For 10 gallium-doped crystals, the table gives the change in volume per atom, maximum gap near the Fermi level and distance to the site's neighbours. These values come from calculations with PBE, carried out in VASP.

```
crystal	crystal structure	defect	change in volume (%)	max. gap near the Fermi level (eV)	mean distance to neighbours (Å)
TiSi2O6	C222	Ga-doped, cell of 36 atoms	-0.2	3.91	1.83
Mg2SnO4	Imma	Ga-doped, cell of 28 atoms	1.0	1.97	1.95
SiC	P6_3mc	Ga-doped, cell of 48 atoms	0.8	1.78	2.01
Ge3N4	I-43d	Ga-doped, cell of 28 atoms	0.9	1.48	1.93
ScAlN2	P4/mmm	Ga-doped, +2% biaxial strain in the (001) plane, cell of 32 atoms	-1.0	1.13	2.15
MgZn5O6	P31m	Ga-doped, cell of 36 atoms	0.7	1.01	1.91
ScInN2	R-3m	Ga-doped, cell of 32 atoms	-1.5	0.87	2.25
In2CdO4	spinel	Ga-doped, cell of 28 atoms	-1.6	0.67	1.97
HfC	zinc blende	Ga-doped, cell of 32 atoms	-1.1	0.26	2.14
Cd3HgSe2S2	Pm	Ga-doped, cell of 32 atoms	-0.5	0.22	2.40
```

If we compare the maximum gap near the Fermi level with the distance to the site's neighbours, the one generally rises as the other falls, though not in every case. The tendency does not always hold. For Ga-doped SiC the maximum gap near the Fermi level is 1.78 eV, for Ga-doped MgZn5O6 it is 1.01 eV. The distance to the site's neighbours of Ga-doped SiC is 2.01 Å, which is larger than the 1.91 Å of Ga-doped MgZn5O6.

The mean distance to the site's neighbours is 1.92 Å for the 4 crystals that contain oxygen and 2.15 Å for all the others. No crystal in the table exceeds Ga-doped Cd3HgSe2S2 in distance to the site's neighbours, which reaches 2.40 Å there, and none falls below Ga-doped TiSi2O6, at 1.83 Å.